## Computed volume per atom, band gap, density of states near the Fermi level and maximum atomic spin moment across crystals that contain oxygen

We report the volume per atom, band gap, density of states near the Fermi level and maximum atomic spin moment of 7 crystals that contain oxygen, calculated at the PBE level with Quantum ESPRESSO 7.5.

| crystal | volume per atom (Å³) | band gap (eV) | DOS within 0.2 eV of the Fermi level (states/eV per atom) | max. spin moment of an atom (μB) |
|---|---|---|---|---|
| Sr2Ni2O5 (P4/mmm) | 12.463 | 0.0 | 0.9 | 1.107 |
| Sr2MgReO6 (Fm-3m) | 12.614 | 0.0 | 0.4 | 0.426 |
| ZnCd2CuO4 (Pm) | 14.266 | 0.0 | 0.4 | 0.582 |
| VO2 (fluorite) | 8.932 | 0.0 | 0.7 | 0.960 |
| TiV3O6 (R3m) | 19.942 | 0.0 | 0.4 | 0.312 |
| BaSrCrBiO6 (F-43m) | 14.611 | 0.0 | 0.6 | 0.955 |
| LaFeO3 (cubic perovskite) | 11.640 | 0.0 | 0.5 | 2.642 |

Volumes per atom range from 8.932 Å³ for VO2 to 19.942 Å³ for TiV3O6. Crystals with a larger volume per atom tend to have a smaller maximum atomic spin moment. An exception is BaSrCrBiO6, whose volume per atom of 14.611 Å³ exceeds that of Sr2MgReO6 (12.614 Å³), yet whose maximum atomic spin moment (0.955 μB) is larger than that of Sr2MgReO6 (0.426 μB).

Band gaps calculated with PBE are usually smaller than measured ones. Some of these crystals exist only on paper, and calculations of this type cannot tell whether all of them can be made.